**A table of computed maximum zone-centre phonon frequency without LO shift, elastic constant C33, elastic constant C11 and elastic constant C13 for crystals that contain sodium**

Computed values of the maximum zone-centre phonon frequency without LO shift, elastic constant C33, elastic constant C11 and elastic constant C13 are given for 9 crystals that contain sodium. We used PBE within SIESTA.

```
crystal,"max. phonon at Γ, no LO shift (cm⁻¹)",C33 (GPa),C11 (GPa),C13 (GPa)
Na4PtO4 (I4/m),609.5,106,70.0,31
Na4Mg2CS2 (P4/mmm),383.2,40,70.8,13
Na2Sn2O3 (R-3m),679.9,73,73.5,8
NaHgP (P4/nmm),269.1,70,75.9,27
NaHgP (P6_3mc),236.8,43,98.2,7
Na2TaNbO6 (R3),903.5,194,218.0,65
Na2MoSnO6 (R-3),829.8,205,230.5,78
Na2TaNbO6 (P4/mmm),901.9,435,324.5,71
NaLiTa2O4 (P-3m1),649.1,236,411.6,41
```

Na2TaNbO6 (R3) has the highest maximum zone-centre phonon frequency without LO shift in the table, at 903.5 cm⁻¹. NaHgP (P6_3mc) has the lowest, at 236.8 cm⁻¹. Crystals with a higher maximum zone-centre phonon frequency without LO shift tend to have a higher elastic constant C33. The trend is not strict. An exception appears for Na2TaNbO6 (R3) and NaLiTa2O4. Their maximum zone-centre phonon frequencies without LO shift are 903.5 cm⁻¹ and 649.1 cm⁻¹, so the maximum zone-centre phonon frequency without LO shift of Na2TaNbO6 (R3) is higher. Their elastic constants C33 are 194 GPa and 236 GPa, so the elastic constant C33 of Na2TaNbO6 (R3) is lower. The maximum zone-centre phonon frequency without LO shift barely separates Na2TaNbO6 (R3) (903.5 cm⁻¹) from Na2TaNbO6 (P4/mmm) (901.9 cm⁻¹). The elastic constant C33 does, with 194 GPa against 435 GPa.